Computed values for crystals with the fcc structure: longitudinal speed of sound and product of resistivity and mean free path

Listed here are 12 crystals with the fcc structure with their longitudinal speed of sound and product of resistivity and mean free path, all calculated with r2SCAN using VASP.

<table>
<tr><th>crystal</th><th>longitudinal speed of sound (km/s)</th><th>resistivity × mean free path (×10⁻¹⁶ Ω m²)</th></tr>
<tr><td>Rh</td><td>6.36</td><td>3.25</td></tr>
<tr><td>Ru</td><td>6.97</td><td>3.52</td></tr>
<tr><td>Tc</td><td>6.69</td><td>3.55</td></tr>
<tr><td>Pt</td><td>4.03</td><td>3.61</td></tr>
<tr><td>Ir</td><td>5.58</td><td>3.75</td></tr>
<tr><td>Pd</td><td>4.52</td><td>4.47</td></tr>
<tr><td>Ti</td><td>6.01</td><td>5.91</td></tr>
<tr><td>Cu</td><td>5.12</td><td>6.60</td></tr>
<tr><td>La</td><td>2.41</td><td>8.01</td></tr>
<tr><td>Pb</td><td>2.33</td><td>8.19</td></tr>
<tr><td>Ag</td><td>3.75</td><td>8.51</td></tr>
<tr><td>Au</td><td>3.12</td><td>8.53</td></tr>
</table>

Of the crystals listed, Ru has the highest longitudinal speed of sound (6.97 km/s) and Pb the lowest longitudinal speed of sound (2.33 km/s). On the whole, a higher longitudinal speed of sound goes with a smaller product of resistivity and mean free path. Ti is an exception: its longitudinal speed of sound is higher than that of Pt (6.01 km/s against 4.03 km/s), yet its product of resistivity and mean free path is larger (5.91 ×10⁻¹⁶ Ω m² against 3.61 ×10⁻¹⁶ Ω m²).